All values in the table were calculated with PET-OMAD-S in UPET 0.3.1 and give the longitudinal speed of sound, entropy at 298 K, heat capacity at 300 K and density of 20 crystals of three elements.

| crystal | structure | longitudinal speed of sound (km/s) | entropy at 298 K (J/(K·mol of atoms)) | isobaric heat capacity at 300 K (J/(K·mol of atoms)) | density (g/cm³) |
|---|---|---|---|---|---|
| Zr2TaB6 | R-3m | 7.83 | 13.48 | 16.62 | 8.179 |
| Co3NiSi8 | Pm-3m | 7.59 | 19.42 | 21.18 | 5.071 |
| WSn3O8 | Immm | 5.72 | 21.02 | 20.60 | 7.512 |
| Ca3CdO4 | Pm-3m | 6.71 | 22.92 | 21.93 | 4.609 |
| LiAl2Rh | Heusler | 6.11 | 23.61 | 21.84 | 5.096 |
| Ti3Ru4Si | Im-3m | 6.71 | 24.86 | 22.70 | 8.817 |
| LiAl2Pt | Heusler | 4.93 | 25.48 | 22.02 | 7.728 |
| Al2NiRh | P4/mmm | 6.12 | 26.13 | 22.84 | 7.135 |
| Al2NiCu | R3m | 5.50 | 28.63 | 23.54 | 5.613 |
| Ga3NiRu2 | P-3m1 | 5.51 | 30.90 | 23.86 | 10.122 |
| Al2CuAg | P2/m | 5.34 | 31.89 | 24.39 | 6.349 |
| Be3HgTe4 | P-43m | 3.82 | 33.33 | 22.24 | 6.133 |
| Ga4SbAs3 | I-42m | 4.49 | 34.80 | 23.54 | 5.395 |
| MgZnSe2 | Cm | 4.28 | 35.75 | 23.41 | 4.242 |
| LuPtSi | Pnma | 4.11 | 37.34 | 23.89 | 12.621 |
| MgAgSb | half-Heusler | 3.63 | 40.91 | 24.95 | 6.229 |
| InCuTe2 | I-42d | 3.47 | 43.97 | 24.31 | 6.051 |
| PbSnS2 | R-3m | 3.68 | 44.47 | 26.02 | 6.571 |
| KLaTe2 | R-3m | 2.87 | 49.51 | 25.16 | 4.767 |
| Sn3PbTe4 | Pm-3m | 3.17 | 51.85 | 25.66 | 7.042 |

The entropy at 298 K ranges from 13.48 J/(K·mol of atoms) for Zr2TaB6 to 51.85 J/(K·mol of atoms) for Sn3PbTe4. A higher longitudinal speed of sound mostly goes with a lower entropy at 298 K. One exception is Ti3Ru4Si, whose longitudinal speed of sound (6.71 km/s) is higher than that of WSn3O8 (5.72 km/s) while its entropy at 298 K (24.86 J/(K·mol of atoms)) is higher than that of WSn3O8 (21.02 J/(K·mol of atoms)). Likewise, Ga3NiRu2 has a higher longitudinal speed of sound than LiAl2Pt (5.51 km/s vs. 4.93 km/s) but a higher entropy at 298 K (30.90 J/(K·mol of atoms) vs. 25.48 J/(K·mol of atoms)).